## Computed mean nearest-neighbour distance and formation energy for crystals of space group Cm

For 13 crystals of space group Cm, the table gives the mean nearest-neighbour distance and formation energy as obtained from PET-MAD-S 1.6 calculations carried out with UPET. No calculation enters the mean atomic mass. It follows from the formula of each crystal.

```
crystal       mean atomic mass (u)  mean nearest-neighbour distance (Å)  formation energy (eV/atom)
Al6AsN5                       25.6                                 1.94                     -1.2201
Ga2SbN                        68.8                                 2.15                     -0.0608
W2MoSi3Ge3                    85.1                                 2.60                     -0.1296
Hf2Si3GeN8                    44.7                                 1.86                     -0.9642
AlSbP2                        52.7                                 2.41                     -0.1711
Ge7Sn3                        86.5                                 2.53                      0.0564
AlGaIn2N4                     47.8                                 1.97                     -0.5430
Al3Ga2InP6                    43.4                                 2.37                     -0.5936
In2AsN                        79.6                                 2.32                     -0.0683
Mg3Zn5Te8                     88.8                                 2.67                     -0.7611
Al2In6SbAsP6                  70.3                                 2.47                     -0.4046
TaWMoP3                       92.3                                 2.46                     -0.6818
Zn3Cd5Se4S4                   75.1                                 2.49                     -0.8129
```

The largest mean nearest-neighbour distance in the table belongs to Mg3Zn5Te8 (2.67 Å), the smallest to Hf2Si3GeN8 (1.86 Å). The mean atomic mass and the mean nearest-neighbour distance go roughly hand in hand: a higher mean atomic mass usually comes with a larger mean nearest-neighbour distance. The trend does not hold for TaWMoP3 and W2MoSi3Ge3. With 92.3 u, TaWMoP3 has the higher mean atomic mass (against 85.1 u for W2MoSi3Ge3), but its mean nearest-neighbour distance is smaller: 2.46 Å against 2.60 Å.